Calculation setup: PET-MAD-S 1.6, code UPET. The table gives transverse speed of sound, mean nearest-neighbour distance and elastic constant C44 for 9 crystals with the rock-salt structure that contain sulfur.

```
crystal	transverse speed of sound (km/s)	mean nearest-neighbour distance (Å)	C44 (GPa)
MgS	4.57	2.604	57
YS	2.97	2.767	21
GeS	2.88	2.709	21
LaS	2.82	2.947	29
GaS	2.78	2.599	37
LuS	2.46	2.687	29
SnS	2.35	2.914	17
InS	2.13	2.818	20
PbS	1.93	2.992	16
```

Sorting by mean nearest-neighbour distance roughly reverses the order by elastic constant C44, with a larger mean nearest-neighbour distance usually meaning a lower elastic constant C44. Compare LaS with YS: mean nearest-neighbour distance 2.947 Å against 2.767 Å, so LaS has the larger mean nearest-neighbour distance. Its elastic constant C44, 29 GPa, is still higher than the 21 GPa of YS.

The substitution series GeS 2.709 Å, SnS 2.914 Å, PbS 2.992 Å shows mean nearest-neighbour distance rising with every step down the group. With mean nearest-neighbour distance at 2.604 Å and 2.599 Å, MgS and GaS are almost equal there, yet their elastic constant C44 differs: 57 GPa against 37 GPa.